## Electron affinity, ionisation energy and minimum direct gap calculated for films with (10-10) faces

For 14 films with (10-10) faces, the electron affinity, ionisation energy and minimum direct gap were obtained from LAK calculations in VASP and are collected in the following table. Prior to these calculations, all structures were relaxed at the PBEsol level.

| crystal | crystal structure | film | electron affinity (eV) | ionisation energy (eV) | minimum direct gap (eV) |
|---|---|---|---|---|---|
| Ge(10-10) | P6_3/mmc | 13.8 Å, H-capped | 3.35 | 4.36 | 1.129 |
| Sn3Se2S(10-10) | P-3m1 | 10.8 Å | 3.94 | 4.42 | 0.474 |
| PbSnS2(10-10) | R-3m | 8.3 Å | 3.83 | 4.58 | 0.798 |
| AlSb(10-10) | wurtzite | 15.0 Å | 3.63 | 4.97 | 1.505 |
| InAs(10-10) | wurtzite | 14.9 Å | 4.14 | 5.13 | 0.991 |
| Al6SbAs3P2(10-10) | P31m | 18.1 Å | 3.58 | 5.60 | 2.080 |
| MgO(10-10) | wurtzite | 8.6 Å | 2.44 | 5.77 | 3.492 |
| AlN(10-10) | wurtzite | 10.8 Å | 2.75 | 5.88 | 3.256 |
| GaN(10-10) | wurtzite | 11.0 Å | 3.77 | 5.92 | 2.144 |
| ZnSe(10-10) | wurtzite | 13.8 Å | 3.46 | 5.97 | 2.515 |
| MgTe(10-10) | wurtzite | 4.0 Å | 2.64 | 6.05 | 3.409 |
| AlP(10-10) | wurtzite | 16.7 Å | 3.65 | 6.11 | 2.633 |
| SiO2(10-10) | P3_121 | 10.0 Å | 3.66 | 8.18 | 4.523 |
| Li2ZrF6(10-10) | P-31m | 4.3 Å | 1.71 | 9.25 | 7.551 |

The highest ionisation energy in the table is found for Li2ZrF6(10-10) (9.25 eV), and the lowest for Ge(10-10) (4.36 eV). A higher ionisation energy is generally accompanied by a larger minimum direct gap, although the trend is not strict. Contrary to this tendency, ZnSe(10-10) has a higher ionisation energy than MgO(10-10) (5.97 eV against 5.77 eV), while its minimum direct gap is smaller (2.515 eV against 3.492 eV).